### Computed defect formation energy and gap between filled and empty levels for silicon vacancies in crystals that contain oxygen

Each row of the table is one of 10 silicon vacancies in crystals that contain oxygen, and the columns give the defect formation energy and gap between filled and empty levels. These values were obtained by calculation with r2SCAN in GPAW 26.7.0.

| crystal | crystal structure | defect | defect formation energy (eV) | gap between filled and empty levels (eV) |
|---|---|---|---|---|
| Si3SnO8 | C2 | Si vacancy (site 1 of 2), cell of 23 atoms | 16.352 | 1.214 |
| ZnSiO3 | R32 | Si vacancy, cell of 39 atoms | 11.796 | 0.000 |
| TiSi2GeO8 | Immm | Si vacancy, cell of 35 atoms | 14.423 | 0.037 |
| MgZnSiO4 | Cm | Si vacancy (site 2 of 2), cell of 27 atoms | 12.267 | 0.000 |
| Zr3SiO8 | P-43m | Si vacancy, cell of 47 atoms | 14.431 | 0.430 |
| Zn2Si2GeO8 | C2/m | Si vacancy, cell of 25 atoms | 12.520 | 0.000 |
| ZrSi3O8 | Cmmm | Si vacancy (site 2 of 2), cell of 23 atoms | 12.703 | 0.000 |
| SiGeO4 | C222_1 | Si vacancy, cell of 23 atoms | 15.331 | 1.696 |
| Si3GeO8 | Cmmm | Si vacancy (site 2 of 2), cell of 23 atoms | 14.906 | 0.000 |
| Al2SiO5 | Pnma | Si vacancy, cell of 31 atoms | 15.104 | 1.137 |

In this table, defect formation energy and gap between filled and empty levels tend to move in the same direction, with a higher defect formation energy in most cases pairing with a larger gap between filled and empty levels. Not every pair follows this rule. The Si vacancy in Si3GeO8 has a higher defect formation energy than the Si vacancy in TiSi2GeO8 (14.906 eV against 14.423 eV), yet its gap between filled and empty levels is smaller: 0.000 eV against 0.037 eV. Averaged over the 3 crystals that contain zinc, the gap between filled and empty levels is 0.000 eV, compared with 0.645 eV for the remaining crystals.